### Calculated band gaps of crystals that contain germanium

Below are 6 crystals that contain germanium with their band gaps, calculated with LDA+U using Quantum ESPRESSO. The crystal structures were relaxed beforehand with r2SCAN. The mean atomic mass comes straight from the formula, not from the calculations.

```
crystal,structure,mean atomic mass (u),band gap (eV)
ZrSiGeO6,P2,31.99,4.43
GeO2,rutile,34.88,1.66
MnGeO3,R-3,35.11,2.25
ZnGeO3,R-3,37.20,2.64
HfSiGeO6,P2,41.69,4.34
Y4HfGe3O14,R-3m,44.36,3.28
```

ZrSiGeO6 has the largest band gap in the table, at 4.43 eV. GeO2 has the smallest band gap, at 1.66 eV. Knowing the band gap of a crystal in this table says little about its mean atomic mass.